### Computed ionisation energy and band gap of films with (11-20) faces

For 6 films with (11-20) faces, the table gives the ionisation energy and band gap as calculated with HSE06. The calculations were run in Quantum ESPRESSO. The structures used here come from an earlier relaxation with PBEsol, not with the method used for these values.

| crystal | crystal structure | film | ionisation energy (eV) | band gap (eV) |
|---|---|---|---|---|
| LiAg2BrCl2(11-20) | P3m1 | 7.7 Å | 7.1 | 3.4 |
| CsRbH2(11-20) | R-3m | 10.7 Å | 3.6 | 2.8 |
| Y2ScAlN4(11-20) | – | 8 Å, Al at the surface | 4.0 | 2.3 |
| Al2PN(11-20) | R3m | 6.9 Å | 5.7 | 2.2 |
| YScN2(11-20) | – | 8 Å, Sc at the surface | 3.5 | 1.9 |
| Sr2PH(11-20) | P3m1 | 6.6 Å | 3.5 | 1.6 |

Of all the crystals here, LiAg2BrCl2(11-20) has the largest band gap (3.4 eV), while Sr2PH(11-20) has the smallest (1.6 eV). Looking down the columns, the crystals with the larger band gap usually also have the higher ionisation energy. This does not hold for CsRbH2(11-20) and Al2PN(11-20). Although CsRbH2(11-20) has a larger band gap, 2.8 eV against 2.2 eV, its ionisation energy of 3.6 eV is lower than the 5.7 eV of Al2PN(11-20).